## Crystals that contain phosphorus: band gap and mean nearest-neighbour distance

This brief covers 6 crystals that contain phosphorus. The band gap and mean nearest-neighbour distance in the table come from my r2SCAN calculations in the unnamed code. Unlike the other columns, the mean atomic mass follows from the formula alone.

| crystal | band gap (eV) | mean nearest-neighbour distance (Å) | mean atomic mass (u) |
|---|---|---|---|
| ZnSiP2 (Pmn2_1) | 0.000 | 2.2364 | 38.9 |
| ZrHfGa2P4F2 (Imm2) | 0.181 | 2.3340 | 57.1 |
| IrGeP (Pmn2_1) | 0.171 | 2.3577 | 98.6 |
| ZnGeAsP (I2_12_12_1) | 1.188 | 2.3751 | 61.0 |
| Ga2In2AsP3 (Cmm2) | 1.037 | 2.4405 | 67.1 |
| AlIn4P5 (R3m) | 1.377 | 2.4949 | 64.1 |

The mean nearest-neighbour distance and the band gap tend to rise together in this table. Compare IrGeP with ZrHfGa2P4F2: IrGeP has the larger mean nearest-neighbour distance (2.3577 Å versus 2.3340 Å), but a band gap (0.171 eV) that is smaller than that of ZrHfGa2P4F2 (0.181 eV).